For 18 crystals that contain oxygen, the table gives the mean nearest-neighbour distance, elastic constant C33, bulk modulus and Young's modulus as obtained from PET-OMAD-S calculations carried out with UPET 0.3.1.

| crystal | mean nearest-neighbour distance (Å) | C33 (GPa) | bulk modulus (GPa) | Young's modulus (GPa) |
|---|---|---|---|---|
| VAuO2 (R-3m) | 2.12 | 29 | 59 | 64.74 |
| Rb3TaO8 (I-42m) | 1.86 | 37 | 33 | 29.66 |
| K2O (rutile) | 2.64 | 62 | 26 | 33.31 |
| SiO2 (I-42d) | 1.62 | 78 | 22 | 61.09 |
| Li4SnO4 (I4/m) | 1.96 | 90 | 62 | 47.34 |
| NaTlO2 (R-3m) | 2.35 | 109 | 78 | 100.21 |
| Mg2Pt3O8 (P6_3mc) | 2.00 | 134 | 135 | 153.00 |
| HgAs2O6 (P-31m) | 1.92 | 147 | 132 | 114.94 |
| BPO4 (I-4) | 1.48 | 154 | 55 | 131.87 |
| SnSiO4 (I4_1/a) | 1.73 | 208 | 199 | 188.81 |
| Zn2CdO3 (P3m1) | 1.99 | 222 | 124 | 81.18 |
| Sr2VInO6 (P4/mmm) | 2.09 | 276 | 149 | 180.69 |
| HfO2 (P4_2/nmc) | 2.05 | 293 | 182 | 192.76 |
| BaSrZr2O6 (P4/mmm) | 2.24 | 314 | 155 | 224.58 |
| La3Ge2N3O4 (I-4m2) | 2.11 | 331 | 202 | 268.08 |
| NaSb3O9 (P6/mmm) | 2.01 | 366 | 136 | 160.07 |
| Li2TaAsO6 (P4/m) | 1.96 | 460 | 169 | 276.65 |
| AlCuO2 (P6_3/mmc) | 1.87 | 571 | 180 | 201.23 |

The bulk modulus and the Young's modulus go roughly hand in hand: a higher bulk modulus usually comes with a higher Young's modulus. The trend does not hold for SnSiO4 and BaSrZr2O6. With 199 GPa, SnSiO4 has the higher bulk modulus (against 155 GPa for BaSrZr2O6), but its Young's modulus is lower: 188.81 GPa against 224.58 GPa. The Young's modulus ranges from 29.66 GPa for Rb3TaO8 to 276.65 GPa for Li2TaAsO6.